In this example we look at 10 copper vacancies. For each of them the table gives the density of states near the Fermi level and defect formation energy, all calculated with PBEsol using Quantum ESPRESSO 7.5.

| crystal | crystal structure | defect | DOS within 0.4 eV of the Fermi level (states/eV per atom) | defect formation energy (eV) |
|---|---|---|---|---|
| Mg3Cu5 | C222 | Cu vacancy (site 2 of 4), cell of 31 atoms | 0.308 | 0.7 |
| Cu6AsP | P4/mmm | Cu vacancy (next to 8 Cu and 4 P), cell of 31 atoms | 0.318 | 0.3 |
| Cu6SeS5 | P3m1 | Cu vacancy (site 1 of 6), cell of 35 atoms | 0.363 | 0.8 |
| Al8Cu3Pt | C222 | Cu vacancy (site 2 of 3), cell of 35 atoms | 0.374 | 1.1 |
| Al2NiCuPt | P3m1 | Cu vacancy, cell of 29 atoms | 0.463 | 1.0 |
| AlNiCu | I4mm | Cu vacancy, cell of 26 atoms | 0.477 | 0.8 |
| ZrCu5 | F-43m | Cu vacancy (16-fold site), cell of 23 atoms | 0.503 | 1.7 |
| LiYCu4 | F-43m | Cu vacancy, cell of 23 atoms | 0.519 | 1.2 |
| Ti2AlCu | P4/mmm | Cu vacancy, cell of 31 atoms | 1.060 | 1.8 |
| NiCu | R-3m | Cu vacancy, cell of 31 atoms | 1.258 | 1.5 |

- Of all the crystals listed, the Cu vacancy in NiCu has the highest density of states near the Fermi level (1.258 states/eV per atom) and the Cu vacancy in Mg3Cu5 the lowest (0.308 states/eV per atom).
- As a rule of thumb for this table, a higher defect formation energy mostly comes with a higher density of states near the Fermi level, even if not every pair of crystals follows it.
- The comparison of the Cu vacancy in Al8Cu3Pt with the Cu vacancy in AlNiCu goes against the trend. Although the Cu vacancy in Al8Cu3Pt has the higher defect formation energy of the two, 1.1 eV rather than 0.8 eV, its density of states near the Fermi level is lower: 0.374 states/eV per atom against 0.477 states/eV per atom.

We treat every defect as neutral, and the energies assume that atoms are exchanged with the pure elements.